# Crystals of two elements: computed minimum direct gap, density, volume per atom and maximum zone-centre phonon frequency without LO shift

The calculations covered 7 crystals of two elements. They were done in VASP with LDA. The table records the minimum direct gap, density, volume per atom and maximum zone-centre phonon frequency without LO shift for each.

| crystal | minimum direct gap (eV) | density (g/cm³) | volume per atom (Å³) | max. phonon at Γ, no LO shift (cm⁻¹) |
|---|---|---|---|---|
| BaS (zinc blende) | 3.191 | 3.470 | 40.5 | 203 |
| NaI (CsCl type) | 2.381 | 4.147 | 30.0 | 64 |
| MgSe (zinc blende) | 2.556 | 3.373 | 25.4 | 279 |
| SiGe (Ama2) | 0.348 | 3.962 | 21.1 | 472 |
| ZrO2 (P2_1/c) | 3.642 | 5.992 | 11.4 | 751 |
| TiO2 (Pbcn) | 2.681 | 4.455 | 9.9 | 823 |
| Be5Pt (F-43m) | 0.796 | 7.779 | 8.5 | 892 |

We saw a tendency in the table. Where the maximum zone-centre phonon frequency without LO shift was higher, the volume per atom was mostly smaller. BaS went against this. Its maximum zone-centre phonon frequency without LO shift was higher than that of NaI (203 cm⁻¹ against 64 cm⁻¹). Yet its volume per atom was larger: 40.5 Å³ against 30.0 Å³. The volume per atom ranged from 8.5 Å³ for Be5Pt to 40.5 Å³ for BaS.